Crystals of space group Pmmn, maximum atomic spin moment and band gap on the k-point mesh

For 9 crystals of space group Pmmn, the table gives the maximum atomic spin moment and band gap on the k-point mesh as calculated with r2SCAN in VASP. The crystal structures had been relaxed with PBE+U beforehand. Gaps under 0.1 eV are given as zero. The mean atomic mass is not a calculated result. It follows from the formula.

| crystal | max. spin moment of an atom (μB) | gap on the k-point mesh (eV) | mean atomic mass (u) |
|---|---|---|---|
| Na5VO4 | 1.8 | 0.0 | 22.99 |
| CaV2O5 | 1.0 | 1.1 | 27.74 |
| CaVNiO4 | 1.6 | 0.7 | 30.53 |
| LiNb2VO8 | 0.0 | 2.4 | 30.97 |
| CaFeCoO4 | 4.1 | 1.4 | 31.26 |
| RbNa2NiO3 | 0.8 | 0.0 | 34.02 |
| CsRbCr2F8 | 2.9 | 2.4 | 39.53 |
| VCdCoO4 | 2.6 | 0.6 | 40.90 |
| CsCrCoO4 | 2.4 | 0.0 | 43.98 |

No clear connection between the maximum atomic spin moment and the band gap on the k-point mesh can be seen here.